**Static permittivity, density and lattice thermal conductivity at 300 K for a set of crystals that contain tellurium**

All values in the table below are results of calculations with r2SCAN in the unnamed plane-wave code. They give the static permittivity, density and lattice thermal conductivity at 300 K of 6 crystals that contain tellurium.

```
crystal	static relative permittivity	density (g/cm³)	lattice thermal conductivity at 300 K (W/(m K))
MgTe (P4_2/mnm)	7	3.6	5.7
Mg2TeSe (I-42d)	7	3.6	11.0
MgCdTe2 (Pmc2_1)	9	4.7	5.0
Zn2TeSe (I-42d)	10	5.5	11.1
ZnCdTe2 (Pmc2_1)	10	5.7	5.6
Zn2CdTe3 (P3m1)	11	5.6	5.3
```

A mean static permittivity of 10 is found for the 3 crystals that contain zinc, and one of 8 for the rest. The density and the static permittivity tend to rise together across the table. An exception is ZnCdTe2 compared with Zn2CdTe3. Although ZnCdTe2 has the higher density, 5.7 g/cm³ against 5.6 g/cm³, its static permittivity of 10 is lower than the 11 of Zn2CdTe3.